A table of mean nearest-neighbour distance, elastic constant C44, elastic constant C13 and shear modulus for crystals that contain chlorine

What we had here were 11 crystals that contain chlorine, and for each of them we calculated the mean nearest-neighbour distance, elastic constant C44, elastic constant C13 and shear modulus with PET-OMAD-S+D3(BJ), using UPET.

| crystal | mean nearest-neighbour distance (Å) | C44 (GPa) | C13 (GPa) | shear modulus (GPa) |
|---|---|---|---|---|
| NaLiCl2 (P4/mmm) | 2.6407 | 17 | 13 | 21.2 |
| MgCl2 (CdI2 type) | 2.4793 | 11 | 13 | 18.7 |
| Zn2PCl (P3m1) | 2.3095 | 8 | 15 | 17.1 |
| Zn2NCl (P3m1) | 2.0246 | 4 | 19 | 15.2 |
| Zn2NCl (R3m) | 2.0228 | 3 | 21 | 14.5 |
| MgCl2 (R-3m) | 2.4793 | 5 | 11 | 13.0 |
| Mg4AsCl5 (P-62m) | 2.4836 | 17 | 14 | 12.0 |
| CsRbSn2Cl6 (P4/mmm) | 2.9353 | 5 | 7 | 10.6 |
| Cs2Sn2Br3Cl3 (P4mm) | 2.9785 | 4 | 6 | 10.4 |
| Mg4AsBr3Cl2 (P-62m) | 2.5401 | 17 | 12 | 10.0 |
| YScCl6 (R3) | 2.4864 | 6 | 5 | 8.1 |

As a tendency rather than a strict rule, the crystals with the higher elastic constants C13 had the smaller mean nearest-neighbour distances. One exception was NaLiCl2 against MgCl2 (R-3m). NaLiCl2 had the higher elastic constant C13 (13 GPa against 11 GPa), yet its mean nearest-neighbour distance was larger, 2.6407 Å against 2.4793 Å. Looking down the elastic constant C13 column, Zn2NCl (R3m) came out on top with 21 GPa, while YScCl6 was at the other end with 5 GPa.